For each of 9 films that contain calcium, the table records the ionisation energy, electron affinity and minimum direct gap as calculated with PBE0@PBE in GPAW 26.7.0. Before these calculations, the structures were relaxed with r2SCAN.

```
crystal,crystal structure,film,ionisation energy (eV),electron affinity (eV),minimum direct gap (eV)
CaGaGeH(11-20),P3m1,6.2 Å,4.591,3.18,1.588
Ca2PI(11-20),R-3m,17.2 Å,4.670,1.66,3.006
CaSe(110),rock salt,10.4 Å,5.265,1.75,3.519
CaCd2P2(11-20),P-3m1,4.3 Å,5.393,2.96,2.433
CaCN2(11-20),R-3m,7.4 Å,5.734,1.01,4.961
CaCd2C3N6(010),C2/m,10.7 Å,6.495,2.04,4.666
CaC2(010),C2/c,8.2 Å,6.621,2.35,4.270
CsCaBr3(10-10),P6_3/mmc,6.7 Å,7.359,0.73,6.632
CaSO4(100),Cmcm,10.5 Å,9.125,0.89,8.355
```

- In this table the largest minimum direct gap belongs to CaSO4(100) (8.355 eV) and the smallest to CaGaGeH(11-20) (1.588 eV).
- As a rule, though not without exceptions, the crystals whose minimum direct gap is larger also have the higher ionisation energy.
- The tendency does not hold for CaCN2(11-20) and CaC2(010). With a minimum direct gap of 4.961 eV, CaCN2(11-20) exceeds CaC2(010) (4.270 eV), while its ionisation energy of 5.734 eV is lower than the 6.621 eV of CaC2(010).